Below are the Grüneisen parameter and bulk modulus of 9 crystals that contain selenium. The calculations used r2SCAN as implemented in VASP.

| crystal | Grüneisen parameter at 300 K | bulk modulus (GPa) |
|---|---|---|
| Mg2TeSe (I-42d) | 0.6 | 43.7 |
| Mg4TeSe3 (P-43m) | 0.6 | 46.7 |
| Mg2TeSe (P-4m2) | 0.6 | 43.4 |
| HgSe (P3_221) | 0.8 | 16.2 |
| Be2TeSe (I-42d) | 0.9 | 68.8 |
| Cu2HgSiSe4 (I-42m) | 1.1 | 67.1 |
| Ca5Se4S (Immm) | 1.4 | 53.6 |
| IrSbSe (P2_13) | 1.5 | 143.3 |
| Mg5Se4S (Immm) | 1.8 | 69.5 |

Be2TeSe and Mg5Se4S share almost the same bulk modulus (68.8 GPa and 69.5 GPa). The Grüneisen parameter still differs clearly, 0.9 for Be2TeSe against 1.8 for Mg5Se4S. The bulk modulus and the Grüneisen parameter tend to rise together: a higher bulk modulus usually comes with a larger Grüneisen parameter. Mg2TeSe (I-42d) and HgSe run counter to this tendency. The bulk modulus of Mg2TeSe (I-42d) (43.7 GPa) exceeds that of HgSe (16.2 GPa), whereas the Grüneisen parameter of Mg2TeSe (I-42d) (0.6) is smaller than that of HgSe (0.8). The same happens with Be2TeSe and Ca5Se4S: Be2TeSe has the higher bulk modulus, 68.8 GPa versus 53.6 GPa, while its Grüneisen parameter, 0.9, is smaller than that of Ca5Se4S, 1.4. The mean Grüneisen parameter is 0.7 among the 4 crystals that contain tellurium and 1.3 among the rest.